This brief covers 10 films that contain chlorine. For each, it gives minimum direct gap, surface energy and ionisation energy. The values come from r2SCAN calculations run in the unnamed plane-wave code.

```
crystal,crystal structure,film,minimum direct gap (eV),surface energy (J/m²),ionisation energy (eV)
LiCl(110),rock salt,14.3 Å,5.944,0.389,7.045
BaCl2(10-10),P-62m,6.9 Å,5.859,0.337,7.687
RbCl(001),rock salt,10.0 Å,5.484,0.131,6.311
LaClO(101),P4/nmm,14.2 Å,4.530,0.977,6.413
CdHClO(11-20),P6_3mc,9.1 Å,3.524,0.477,7.300
Cs2SnCl6(111),Fm-3m,12.4 Å,3.359,0.084,7.139
Na4MgTe2Cl2(100),I4/mmm,5.9 Å,2.844,0.122,4.925
AgCl(001),rock salt,5.5 Å,2.790,0.215,6.037
Na3Ag2Cl5(010),Immm,11.0 Å,2.778,0.204,5.553
BaSrBiCl(110),P4/mmm,9.9 Å,0.753,0.264,3.258
```

Sorting by ionisation energy roughly sorts by minimum direct gap too. The crystals with a higher ionisation energy mostly show a larger minimum direct gap. The trend fails for Cs2SnCl6(111) and RbCl(001). By ionisation energy, Cs2SnCl6(111) is ahead: 7.139 eV against 6.311 eV. By minimum direct gap, the result is smaller for Cs2SnCl6(111): 3.359 eV against 5.484 eV. No crystal here exceeds LiCl(110) in minimum direct gap, at 5.944 eV. None falls below BaSrBiCl(110), at 0.753 eV.